# Work function and density of states near the Fermi level of films with (100) faces

Using WC in GPAW 26.7.0, we calculated the work function and density of states near the Fermi level of 10 films with (100) faces, and the results are listed below. The geometries come from an earlier relaxation with r2SCAN.

| crystal | crystal structure | film | work function (eV) | DOS within 0.2 eV of the Fermi level (states/eV per atom) |
|---|---|---|---|---|
| Ti2SiGe(100) | C2/m | 8.7 Å | 3.7 | 0.703 |
| WMoSi4(100) | Cmmm | 9.0 Å | 4.4 | 0.468 |
| NiAg2Sn(100) | P4/nmm | 6.3 Å | 4.5 | 0.634 |
| NiRuMo(100) | C2/m | 9.3 Å | 4.5 | 1.039 |
| IrW(100) | Pmma | 6.7 Å | 5.2 | 0.964 |
| W2MoSi6(100) | C2/m | 11.7 Å | 4.4 | 0.403 |
| Zr2TaGe2(100) | P4/mbm | 3.5 Å | 4.0 | 1.488 |
| BaMgSi(100) | P4/nmm | 6.9 Å | 3.1 | 0.432 |
| Si2GeSnC2(100) | I-4m2 | 6.9 Å | 4.5 | 0.249 |
| NiPtGe2(100) | Pmn2_1 | 7.2 Å | 4.8 | 0.494 |

Knowing the work function of a crystal in this set tells you little about its density of states near the Fermi level. A mean density of states near the Fermi level of 0.451 states/eV per atom applies to the 5 crystals that contain silicon, against 0.924 states/eV per atom for all other entries. The highest density of states near the Fermi level in the table belongs to Zr2TaGe2(100) (1.488 states/eV per atom). The lowest density of states near the Fermi level belongs to Si2GeSnC2(100) (0.249 states/eV per atom).